Table of crystals of space group R-3m that contain germanium: volume per atom, formation energy and density

This table covers 7 crystals of space group R-3m that contain germanium. For each, the volume per atom, formation energy and density were computed with r2SCAN. GPAW 26.7.0 was used.

| crystal | volume per atom (Å³) | formation energy (eV/atom) | density (g/cm³) |
|---|---|---|---|
| Ga13Ge2 | 23.489 | 0.0606 | 5.0 |
| HfNbGe2 | 18.866 | −0.4257 | 9.2 |
| HfTiGe2 | 18.595 | −0.6060 | 8.3 |
| MgGeP2 | 17.752 | −0.1169 | 3.7 |
| TiVGe2 | 16.405 | −0.2399 | 6.2 |
| Ge5SnN8 | 10.456 | 0.0166 | 6.7 |
| Ge2B13 | 9.308 | 0.3450 | 3.4 |

At the top of the range in density stands HfNbGe2, with 9.2 g/cm³. At the bottom stands Ge2B13, with 3.4 g/cm³. The density and the formation energy tend to move in opposite directions. A higher density is mostly found with a lower formation energy. One exception is Ga13Ge2 compared with MgGeP2: Ga13Ge2 has the higher density of the two (5.0 g/cm³ against 3.7 g/cm³), yet its formation energy is higher (0.0606 eV/atom against −0.1169 eV/atom).